Calculated volume per atom, shear modulus and maximum zone-centre phonon frequency without LO shift for crystals of space group Amm2

This table holds volume per atom, shear modulus and maximum zone-centre phonon frequency without LO shift of 7 crystals of space group Amm2. Each value is a SevenNet-0 result from SevenNet.

| crystal | volume per atom (Å³) | shear modulus (GPa) | max. phonon at Γ, no LO shift (cm⁻¹) |
|---|---|---|---|
| TiNbSi4 | 14.83 | 40.9 | 343 |
| FeCu2Sn | 14.16 | 34.0 | 219 |
| SrCaTa2O6 | 12.63 | 52.1 | 448 |
| Ti3NbSi8 | 14.58 | 42.9 | 369 |
| YNbPt2 | 19.65 | 31.1 | 161 |
| Al2GaBSb3N | 21.57 | 16.2 | 598 |
| TiTaNbCo9 | 11.93 | 58.8 | 242 |

Crystals with a larger volume per atom mostly have a lower shear modulus. The tendency does not always hold. For TiNbSi4, the volume per atom is larger than for FeCu2Sn (14.83 Å³ against 14.16 Å³), and still its shear modulus is higher (40.9 GPa against 34.0 GPa). Mean shear modulus: 47.5 GPa for the 3 crystals that contain titanium, 33.4 GPa for the others.